## Calculated Poisson's ratio, density and elastic constant C13 of crystals that contain zirconium

Using PET-OMat-S in UPET 0.3.1, we calculate the Poisson's ratio, density and elastic constant C13 for each of 10 crystals that contain zirconium. The table shows the values.

```
crystal,Poisson's ratio,density (g/cm³),C13 (GPa)
ZrAlN2 (P-3m1),0.2314,5.69,64
ZrVN2 (P4/mmm),0.2632,6.57,106
Zr3V2CN4 (R-3m),0.2640,6.75,153
ZrTi2NbN4 (P4/mmm),0.2732,6.50,124
ZrNbN2 (P-3m1),0.2868,7.41,185
ZrGeSnC (P3m1),0.3278,6.06,59
Ba2ZrTe4 (I4/mmm),0.3412,5.26,23
ZrTiC2 (P6_3mc),0.3679,4.72,94
ZrRuSi2 (P4/mmm),0.4092,6.76,134
ZrHf4TiSi2O16 (P-4m2),0.4188,6.73,137
```

The elastic constant C13 ranges from 23 GPa for Ba2ZrTe4 to 185 GPa for ZrNbN2. Sorting the rows by density shows that the elastic constant C13 mostly grows along with it, so a higher density tends to mean a higher elastic constant C13. The tendency does not hold for ZrGeSnC and ZrTiC2. Although ZrGeSnC has the higher density of the two, 6.06 g/cm³ against 4.72 g/cm³, its elastic constant C13 of 59 GPa is lower than the 94 GPa of ZrTiC2.